### Computed density of states near the Fermi level, maximum atomic spin moment and degree of spin polarisation near the Fermi level for crystals that contain copper

For 8 crystals that contain copper I ran PBE calculations in Quantum ESPRESSO 7.5 to get the density of states near the Fermi level, maximum atomic spin moment and degree of spin polarisation near the Fermi level. The values are in the table. Geometries: relaxed earlier with PBEsol, then kept fixed for these calculations.

| crystal | structure | DOS within 0.2 eV of the Fermi level (states/eV per atom) | max. spin moment of an atom (μB) | degree of spin polarisation (%) |
|---|---|---|---|---|
| MgCuF4 | Cmmm | 0.521 | 0.75 | 100.0 |
| Cs2CoCuF6 | Fm-3m | 1.109 | 2.62 | 51.0 |
| Cu3Ru5 | Im-3m | 1.397 | 1.16 | 48.9 |
| CoCu3 | Cmme | 0.574 | 1.78 | 46.7 |
| Mn2Cu2BiAs | P4mm | 0.560 | 3.66 | 35.3 |
| Mn3Cu3BiSb2 | P3m1 | 0.504 | 3.87 | 28.5 |
| Mn3Cu3Sb2As | P3m1 | 0.494 | 3.82 | 24.8 |
| Li2FeCuO4 | I-4m2 | 0.514 | 2.67 | 17.5 |

- On the whole the density of states near the Fermi level falls as the maximum atomic spin moment rises, with some exceptions.
- I note Cs2CoCuF6 as an exception. Against MgCuF4, it has the larger maximum atomic spin moment (2.62 μB against 0.75 μB), while its density of states near the Fermi level is higher (1.109 states/eV per atom against 0.521 states/eV per atom).
- The 3 crystals that contain manganese have a mean density of states near the Fermi level of 0.519 states/eV per atom, the others one of 0.823 states/eV per atom.
- The maximum atomic spin moment hardly separates Cs2CoCuF6 from Li2FeCuO4 (2.62 μB against 2.67 μB), while the density of states near the Fermi level does: 1.109 states/eV per atom against 0.514 states/eV per atom.